**Calculated outward shift of the neighbours and maximum shift of a host atom of point defects in crystals that contain silicon**

The following table contains calculated values of the outward shift of the neighbours and maximum shift of a host atom for 15 point defects in crystals that contain silicon. The calculations were performed in tblite 0.8.0 with GFN1-xTB.

| crystal | crystal structure | defect | mean outward shift of neighbours (Å) | max. shift of a host atom (Å) |
|---|---|---|---|---|
| Si5Ge4Sn3 | P3m1 | Si-on-Ge antisite (site 2 of 4), cell of 36 atoms | 0.0 | 0.046 |
| Si3Ge7 | R3m | Si vacancy (site 3 of 3), cell of 29 atoms | -0.1 | 0.158 |
| Si3Ge5Sn2 | Imm2 | Sn-on-Ge antisite (site 3 of 3), cell of 30 atoms | 0.2 | 0.176 |
| Si5GeSn2 | Cmm2 | Sn-on-Ge antisite, cell of 32 atoms | 0.1 | 0.183 |
| Si5Ge7Sn2 | Imm2 | Si-on-Sn antisite, cell of 28 atoms | -0.2 | 0.204 |
| Si4SnC5 | P3m1 | C vacancy (site 2 of 5), cell of 29 atoms | -0.2 | 0.204 |
| Si5Sn | Fmm2 | Si-on-Sn antisite (site 2 of 2), cell of 36 atoms | -0.2 | 0.215 |
| SiGe2C3 | Cm | Si-on-C antisite (site 3 of 3), cell of 36 atoms | 0.3 | 0.288 |
| SiC | R3m | C-on-Si antisite, −1% biaxial strain in the (111) plane, cell of 54 atoms | -0.3 | 0.294 |
| Si5Sn3 | P-43m | Sn-on-Si antisite (next to 1 Si and 3 Sn), cell of 32 atoms | 0.2 | 0.294 |
| Si3Ge2C5 | P3m1 | C-on-Ge antisite (site 1 of 2), cell of 40 atoms | -0.3 | 0.352 |
| Si2Sn | P3m1 | Sn-on-Si antisite (next to 1 Si and 3 Sn), cell of 24 atoms | 0.2 | 0.435 |
| SiGe2Sn | Cm | Sn vacancy (site 3 of 3), cell of 23 atoms | -0.3 | 0.502 |
| Si2GeSn | P-4m2 | Sn-on-Si antisite, +2.4% biaxial strain in the (001) plane, cell of 32 atoms | 0.2 | 0.534 |
| Si5SnC6 | Cm | Si vacancy (site 3 of 5), cell of 23 atoms | 0.4 | 0.824 |

At 0.824 Å, the maximum shift of a host atom of the Si vacancy in Si5SnC6 is the largest in this set. That of the Si-on-Ge antisite in Si5Ge4Sn3, at 0.046 Å, is the smallest. The outward shift of the neighbours and the maximum shift of a host atom of these crystals do not appear to be related in any clear way.